For this exercise we computed the minimum direct gap, mean nearest-neighbour distance and effective electron mass of 8 crystals that contain lead with LDA+U, using SIESTA 5.4.2, and collected the results in the following table.

```
crystal            minimum direct gap (eV)  mean nearest-neighbour distance (Å)  electron mass (mₑ)
Li8SnPbO8 (Amm2)                       1.8                               1.9318               0.535
TiSnPb2O6 (Amm2)                       2.1                               2.0408               0.478
TiSn2Pb3O9 (Pm)                        2.1                               2.0774               0.366
ZrTiPb2O6 (I4/m)                       2.3                               2.1043               0.281
Hf2TiPb3O9 (Pm)                        2.5                               2.0701               1.521
ZrTiPb2O6 (Pmm2)                       2.5                               2.0539               0.295
TiSnPb2O6 (Fm-3m)                      2.6                               2.1275               0.285
SrTiSnPbO6 (Pmmm)                      2.6                               2.1263               0.398
```

If you plot the minimum direct gap against the mean nearest-neighbour distance, most points follow a rising trend, so a larger mean nearest-neighbour distance usually means a larger minimum direct gap. Not every pair follows the trend. Compare TiSn2Pb3O9 and ZrTiPb2O6 (Pmm2): the mean nearest-neighbour distance is 2.0774 Å for TiSn2Pb3O9 and 2.0539 Å for ZrTiPb2O6 (Pmm2), while the minimum direct gap is 2.1 eV and 2.5 eV, so here the minimum direct gap is smaller for the crystal whose mean nearest-neighbour distance is larger.